The following 18 crystals of two elements were calculated with rMS-RPBEl, using VASP. For each crystal the table shows the formation energy and volume per atom.

```
crystal              formation energy (eV/atom)  volume per atom (Å³)
Mo2N (P-31m)                            -0.1368                12.191
Ti2N (P-31m)                            -1.1869                12.357
Ta2N (P-31m)                            -0.7985                13.267
Ti2C (Fd-3m)                            -0.6962                13.447
Pt3W (I4/mmm)                           -0.2884                14.980
RhMo3 (Pm-3n)                           -0.0027                15.182
Cu2Sn (cubic Laves)                      0.0136                15.337
NbS (NiAs type)                         -0.8425                15.452
WMo2 (P4/mmm)                           -0.0103                15.667
NbMo2 (P4/mmm)                          -0.1073                16.260
Ag3Pt (Cu3Au type)                       0.0343                16.495
Ag3Pd (Cu3Au type)                      -0.0422                16.564
Zr2C (Fd-3m)                            -0.7280                17.461
TiS2 (Pca2_1)                           -1.0188                17.674
PtSe2 (Pa-3)                            -0.0701                19.492
YP (CsCl type)                          -1.1109                21.195
SnS2 (Pbcn)                             -0.1088                22.988
InSn3 (I-42d)                            0.0097                27.276
```

The volume per atom is largest for InSn3 (27.276 Å³) and smallest for Mo2N (12.191 Å³). For this set of crystals, the volume per atom does not follow the formation energy in any obvious way. Averaged over the 3 crystals that contain tin, the volume per atom is 21.867 Å³. For the remaining crystals the mean is 15.846 Å³. With formation energies of -0.1073 eV/atom and -0.1088 eV/atom, NbMo2 and SnS2 are hardly different in this respect. Their volumes per atom, 16.260 Å³ and 22.988 Å³, are clearly apart.